Formation energy and volume per atom of crystals that contain tungsten

Table of formation energy and volume per atom for 8 crystals that contain tungsten. The calculations were done in the unnamed plane-wave code with PBE. Mean atomic mass is worked out from the formula, not computed in the runs.

| crystal | formation energy (eV/atom) | mean atomic mass (u) | volume per atom (Å³) |
|---|---|---|---|
| W2MoSe9 (Cmmm) | 0.1346 | 98 | 32.811 |
| Zr3RuW2Si3 (Amm2) | -0.6960 | 92 | 16.563 |
| NbCrW2AsP (P4mm) | -0.1455 | 103 | 15.222 |
| WSi2 (P6_422) | -0.2713 | 80 | 13.615 |
| HfTiW2O8 (Cmm2) | -2.4581 | 60 | 11.644 |
| RuWO4 (P-42_1m) | -1.5787 | 58 | 11.043 |
| WB (I4_1/amd) | -0.3740 | 97 | 10.485 |
| TaWMo2CN3 (P3m1) | -0.4190 | 76 | 10.440 |

Formation energy and mean atomic mass tend to go up together here: where the formation energy is higher, the mean atomic mass is mostly higher as well. Not every pair follows it. For W2MoSe9 the formation energy is 0.1346 eV/atom and for NbCrW2AsP it is -0.1455 eV/atom, but the mean atomic mass of W2MoSe9 (98 u) is lower than that of NbCrW2AsP (103 u). The formation energy runs from -2.4581 eV/atom for HfTiW2O8 up to 0.1346 eV/atom for W2MoSe9.